# Computed lattice parameter c and mean nearest-neighbour distance for crystals of space group P31m that contain arsenic

For this sheet I ran LDA calculations in VASP on 7 crystals of space group P31m that contain arsenic. The table gives the resulting lattice parameter c and mean nearest-neighbour distance.

```
crystal	c (Å)	mean nearest-neighbour distance (Å)
AlGa3In2As6	6.70	2.4569
Al6AsP2N3	5.79	2.0209
B6AsP2N3	4.88	1.6888
B6As2PN3	4.93	1.6992
Al3In3Sb2AsP3	6.88	2.5090
Al3In3SbAs2P3	6.78	2.4830
Ga6AsP2N3	5.85	2.0557
```

If I list the crystals by lattice parameter c, their mean nearest-neighbour distance values come out in the same order, with no exception. Among these crystals, the mean nearest-neighbour distance of Al3In3Sb2AsP3 is largest, at 2.5090 Å, while that of B6AsP2N3 is smallest, at 1.6888 Å.